# Formation energy, density and mean nearest-neighbour distance computed for crystals that contain oxygen

MACE 0.3.16 was used to calculate the formation energy, density and mean nearest-neighbour distance of 7 crystals that contain oxygen with MACE-MPA-0, and the results were entered in the table.

```
crystal            formation energy (eV/atom)  density (g/cm³)  mean nearest-neighbour distance (Å)
Li2PdO2 (C2)                           -1.348            4.607                                 2.00
Mg4Zn3O7 (Cm)                          -2.236            4.869                                 2.13
SrO (zinc blende)                      -2.720            3.788                                 2.45
LaYGe2O7 (C2)                          -2.762            4.825                                 1.87
LaTiNO2 (Pmma)                         -2.790            6.194                                 2.09
LaClO (P4/nmm)                         -3.332            5.385                                 2.64
Hf3NbO8 (I-42m)                        -3.407            9.338                                 2.02
```

Crystals with a higher formation energy tended to have a lower density. Not every crystal followed this tendency. Li2PdO2, with a formation energy of -1.348 eV/atom, had a higher formation energy than SrO (-2.720 eV/atom), yet its density of 4.607 g/cm³ was higher than the 3.788 g/cm³ of SrO. The highest formation energy was calculated for Li2PdO2, at -1.348 eV/atom, and the lowest formation energy for Hf3NbO8, at -3.407 eV/atom.